**Formation energy, effective electron mass, effective hole mass and band gap of crystals that contain hafnium**

For 19 crystals that contain hafnium, the formation energy, effective electron mass, effective hole mass and band gap were calculated with PBE using Quantum ESPRESSO 7.5, and the results are given below. PBE usually underestimates band gaps compared with measurement. Some of these crystals exist only on paper. Calculations like these do not show whether they can be made.

\begin{tabular}{lrrrrr}
\hline
crystal & structure & formation energy (eV/atom) & electron mass (mₑ) & hole mass (mₑ) & band gap (eV) \\
\hline
Zr2HfSiO8 & I-4m2 & -3.13 & 1.26 & 7.3 & 4.138 \\
ZrHf3O8 & Immm & -3.49 & 0.89 & 2.0 & 3.778 \\
HfSi3O8 & Cmmm & -2.67 & 0.68 & 1.7 & 3.461 \\
Zr4HfO10 & R-3m & -3.38 & 0.90 & 0.7 & 3.361 \\
RbLaZrHfO6 & Amm2 & -3.22 & 0.76 & 1.5 & 3.240 \\
HfSiO4 & P-42\_1m & -2.91 & 1.67 & 2.3 & 3.218 \\
HfNF & Pmn2\_1 & -2.46 & 0.84 & 0.9 & 2.784 \\
HfSi4GeN8 & Pm & -0.88 & 0.63 & 1.3 & 2.770 \\
HfGeO4 & P2\_1/c & -2.49 & 0.41 & 1.9 & 2.407 \\
HfSnO4 & P-42\_1m & -2.54 & 0.38 & 1.8 & 2.387 \\
ZrHfCd2O6 & R3 & -2.44 & 0.35 & 1.5 & 2.335 \\
HfGeO4 & P-42\_1m & -2.48 & 0.39 & 2.0 & 2.284 \\
HfSi2GeO8 & Pm & -2.46 & 0.52 & 1.7 & 2.009 \\
Hf2GeSnO8 & Immm & -2.48 & 0.32 & 1.7 & 1.886 \\
ZrHf2SiO8 & P-4m2 & -2.95 & 0.41 & 1.5 & 1.762 \\
ZrHf2GeO8 & P-4m2 & -2.85 & 0.36 & 1.4 & 1.074 \\
Ba4Zr2Hf2S11O & I4/mmm & -1.95 & 0.26 & 0.6 & 0.651 \\
Hf2NiPtSn2 & R3m & -0.79 & 0.78 & 0.5 & 0.555 \\
ZrHfNi2Sn2 & R3m & -0.66 & 0.55 & 0.6 & 0.434 \\
\hline
\end{tabular}

Crystals with a larger band gap mostly have a larger effective electron mass as well. The tendency does not hold for HfSnO4 and Hf2NiPtSn2. Although the band gap of HfSnO4, 2.387 eV, is larger than that of Hf2NiPtSn2, 0.555 eV, its effective electron mass of 0.38 mₑ is smaller than the 0.78 mₑ of Hf2NiPtSn2.

ZrHfCd2O6 and ZrHfNi2Sn2 also break the tendency: ZrHfCd2O6 has the larger band gap (2.335 eV against 0.434 eV), yet its effective electron mass is smaller (0.35 mₑ against 0.55 mₑ). The effective electron mass is largest for HfSiO4 (1.67 mₑ) and smallest for Ba4Zr2Hf2S11O (0.26 mₑ).